**Crystals of space group C2/m that contain phosphorus: mean nearest-neighbour distance and density**

For this exercise, 15 crystals of space group C2/m that contain phosphorus were calculated with PBEsol in VASP, and the table gives their mean nearest-neighbour distance and density. The mean atomic mass is taken from the formula, not computed in the calculations.

```
crystal	mean nearest-neighbour distance (Å)	mean atomic mass (u)	density (g/cm³)
Ba3SrLi4P4	2.79	54.3	3.770
Cu2P2O7	1.60	27.4	4.105
TaNb2P3	2.51	76.6	8.083
Sc5Al2P7	2.55	35.4	3.333
Mg6Sb2AsP	2.65	49.5	3.268
SrCaCd4P4	2.68	70.1	5.182
Cu2P2Se7	2.29	67.4	4.878
Cu2P2S7	2.09	37.6	3.135
Ta2Nb3P5	2.46	79.5	8.283
Ru3OsP8	2.27	61.8	7.141
Ga2AsP	2.35	61.3	4.727
CrAsP	2.35	52.6	6.525
BaSr3Li4P4	2.75	46.0	3.416
Ta3Nb4P7	2.46	80.8	8.633
LaAsP2	2.49	68.9	5.559
```

As a rule, the mean atomic mass and the density rise together here, although the rule need not hold for every pair. Check Mg6Sb2AsP and Cu2P2O7 for yourself. Mg6Sb2AsP has the higher mean atomic mass (49.5 u, against 27.4 u for Cu2P2O7), yet its density (3.268 g/cm³) is lower than that of Cu2P2O7 (4.105 g/cm³).

Although the atoms of Mg6Sb2AsP are heavier, it is the less dense of the two. The reason is that they take up more room: 25.165 Å³ per atom against 11.071 Å³ for Cu2P2O7. We see the same departure from the trend for SrCaCd4P4 and Ru3OsP8. Although SrCaCd4P4 has a higher mean atomic mass than Ru3OsP8 (70.1 u versus 61.8 u), its density (5.182 g/cm³) is lower than that of Ru3OsP8 (7.141 g/cm³). For SrCaCd4P4, the heavier atoms would by themselves raise the density. Each atom, however, occupies more room than in Ru3OsP8 (22.472 Å³ against 14.364 Å³), and this is why SrCaCd4P4 ends up the less dense of the two. In this set, no crystal has a density above that of Ta3Nb4P7 (8.633 g/cm³), and none has one below that of Cu2P2S7 (3.135 g/cm³). Ru3OsP8 and Ga2AsP have nearly the same mean atomic mass (61.8 u and 61.3 u), but clearly different densities (7.141 g/cm³ and 4.727 g/cm³). Of the crystals in the table, 3 contain niobium. Their mean density is 8.333 g/cm³, compared with 4.587 g/cm³ for all the others.